For 8 crystals that contain tungsten, the table gives the formation energy, density and volume per atom, all calculated in GPAW 26.7.0 at the PBE level.

| crystal | formation energy (eV/atom) | density (g/cm³) | volume per atom (Å³) |
|---|---|---|---|
| W2MoO9 (P4/mmm) | −2.03 | 6.019 | 13.97 |
| Ta2WC3 (I4/mmm) | −0.36 | 14.683 | 10.97 |
| TaW2Si6 (C222) | −0.33 | 9.464 | 13.98 |
| WMoC (R3m) | −0.08 | 12.942 | 12.48 |
| AlNiWMo (F-43m) | −0.02 | 10.524 | 14.42 |
| WMo6 (C2/m) | 0.00 | 11.396 | 15.81 |
| W3Mo (P4_2/mmc) | 0.08 | 16.506 | 16.28 |
| ZrWGe (P3m1) | 0.12 | 10.195 | 18.88 |

The volume per atom and the formation energy mostly move together, so a larger volume per atom usually means a higher formation energy. Compare W2MoO9 with Ta2WC3. Although the volume per atom of W2MoO9 is larger (13.97 Å³ against 10.97 Å³), its formation energy is lower, at −2.03 eV/atom against −0.36 eV/atom. The highest formation energy in the table belongs to ZrWGe, at 0.12 eV/atom, and the lowest formation energy belongs to W2MoO9, at −2.03 eV/atom.